Density, lattice parameter b, lattice parameter c and volume per atom: results for crystals of space group Amm2 that contain fluorine

Here are the calculated density, lattice parameter b, lattice parameter c and volume per atom of 7 crystals of space group Amm2 that contain fluorine. Method: PET-MAD-S 1.6+D3(BJ), run in UPET.

<table>
<tr><th>crystal</th><th>density (g/cm³)</th><th>b (Å)</th><th>c (Å)</th><th>volume per atom (Å³)</th></tr>
<tr><td>NbInF8</td><td>4.850</td><td>6.29</td><td>5.6181</td><td>12.316</td></tr>
<tr><td>ScNbF8</td><td>4.093</td><td>6.21</td><td>5.4578</td><td>11.761</td></tr>
<tr><td>MoGeN2F4</td><td>3.823</td><td>8.09</td><td>4.9952</td><td>14.801</td></tr>
<tr><td>TiMoN2F4</td><td>3.546</td><td>7.75</td><td>4.9813</td><td>14.506</td></tr>
<tr><td>MoSiN2F4</td><td>3.336</td><td>8.07</td><td>4.9878</td><td>14.191</td></tr>
<tr><td>RbAgB2F8</td><td>3.327</td><td>7.29</td><td>6.6784</td><td>15.263</td></tr>
<tr><td>MoGeP2F4</td><td>3.066</td><td>9.31</td><td>6.6257</td><td>20.752</td></tr>
</table>

Crystals with a larger volume per atom mostly have a larger lattice parameter b as well. RbAgB2F8 and MoSiN2F4 break the trend. With 15.263 Å³, the volume per atom of RbAgB2F8 is larger than the 14.191 Å³ of MoSiN2F4. The lattice parameter b of RbAgB2F8 is smaller, though: 7.29 Å against 8.07 Å. For the 4 crystals that contain molybdenum, the lattice parameter b averages 8.30 Å. The remaining crystals average 6.60 Å.